**Longitudinal speed of sound, elastic constant C12 and volume per atom calculated for crystals of space group P-42m**

We calculated the longitudinal speed of sound, elastic constant C12 and volume per atom of 8 crystals of space group P-42m with LDA in CP2K 2026.2. The table gives the values. The column for mean atomic mass was filled in from the formulas, not from the calculations. Volumes calculated with LDA are usually slightly smaller than measured, so the densities reported here were likely slightly high.

| crystal | longitudinal speed of sound (km/s) | C12 (GPa) | volume per atom (Å³) | mean atomic mass (u) |
|---|---|---|---|---|
| ZnAl2Te4 | 3.8 | 36.26 | 29.14 | 89.96 |
| Al4Bi2SbAs | 4.2 | 40.85 | 27.88 | 90.32 |
| Al4SbAsP2 | 6.2 | 55.63 | 22.50 | 45.82 |
| In4SbAsP2 | 4.2 | 47.87 | 27.67 | 89.74 |
| Al2HgTe4 | 3.3 | 38.76 | 30.99 | 109.28 |
| CaCdHg6S8 | 3.4 | 56.80 | 25.27 | 100.78 |
| Ga4SbAsP2 | 5.2 | 53.20 | 22.21 | 67.19 |
| Si5GeSn2 | 6.0 | 51.06 | 22.83 | 56.31 |

A higher mean atomic mass tended to go with a lower longitudinal speed of sound in this set. The tendency did not hold for Al4Bi2SbAs and ZnAl2Te4. Although the mean atomic mass of Al4Bi2SbAs was higher (90.32 u, compared with 89.96 u), its longitudinal speed of sound came out higher (4.2 km/s, compared with 3.8 km/s).

The highest longitudinal speed of sound in the table was found for Al4SbAsP2 (6.2 km/s), the lowest longitudinal speed of sound for Al2HgTe4 (3.3 km/s). The 3 crystals that contain phosphorus had a mean longitudinal speed of sound of 5.2 km/s, against 4.1 km/s for the remaining crystals. For Al4SbAsP2 6.2 km/s, Ga4SbAsP2 5.2 km/s, In4SbAsP2 4.2 km/s, which differed only in one element taken from further down the same group, the longitudinal speed of sound fell at each step.